The table lists the mean nearest-neighbour distance and maximum atomic spin moment of 11 crystals of space group P6_3/mmc. All values were calculated with PBE in GPAW.

```
crystal	mean nearest-neighbour distance (Å)	max. spin moment of an atom (μB)
TiZnSn	2.76	0.5
YMnO3	2.00	3.6
Ni	2.49	0.7
Co	2.49	1.7
CsCuCl3	2.70	0.5
GaRu3	2.67	0.2
FeGe	2.36	2.0
FeNiGe	2.42	2.3
TiCrN2	2.08	1.8
Ti2Ag	2.73	0.7
Ru2Si	2.50	0.5
```

In most cases, a larger mean nearest-neighbour distance goes with a smaller maximum atomic spin moment. There may be exceptions. An exception is Ti2Ag. Its mean nearest-neighbour distance is larger than that of Ru2Si, at 2.73 Å against 2.50 Å. Its maximum atomic spin moment is larger, though, at 0.7 μB against 0.5 μB. The same happens with TiZnSn and GaRu3. TiZnSn has a larger mean nearest-neighbour distance than GaRu3, 2.76 Å compared with 2.67 Å. Its maximum atomic spin moment is larger, though: 0.5 μB compared with 0.2 μB.